The values in this table were calculated, not taken from elsewhere: density, lattice parameter a and Fermi velocity for 13 crystals with the Heusler structure, from PBEsol runs in VASP 6.6.1.

| crystal | density (g/cm³) | a (Å) | mean Fermi velocity (×10⁵ m/s) |
|---|---|---|---|
| V2ReW | 14.141 | 6.0520 | 7.00 |
| ZnPd2Bi | 11.769 | 6.5027 | 7.90 |
| MgAlAg2 | 6.693 | 6.4231 | 12.96 |
| VGaFe2 | 8.582 | 5.6445 | 2.17 |
| BeGaPt2 | 14.838 | 5.9431 | 7.13 |
| LiY2Pt | 7.497 | 6.9558 | 3.14 |
| MnAlCu2 | 6.949 | 5.8460 | 7.34 |
| CuPd2Sn | 10.844 | 6.2321 | 9.00 |
| Ni2CuW | 12.731 | 5.7521 | 2.47 |
| YCdAg2 | 8.568 | 6.8635 | 5.18 |
| MnAg2Sn | 9.149 | 6.5630 | 7.00 |
| Al2NiRu | 7.125 | 5.8407 | 4.50 |
| AlRuMo2 | 9.062 | 6.1668 | 3.42 |

Across these crystals, knowing the density told little about the lattice parameter a. The density ranged from 6.693 g/cm³ for MgAlAg2 up to 14.838 g/cm³ for BeGaPt2.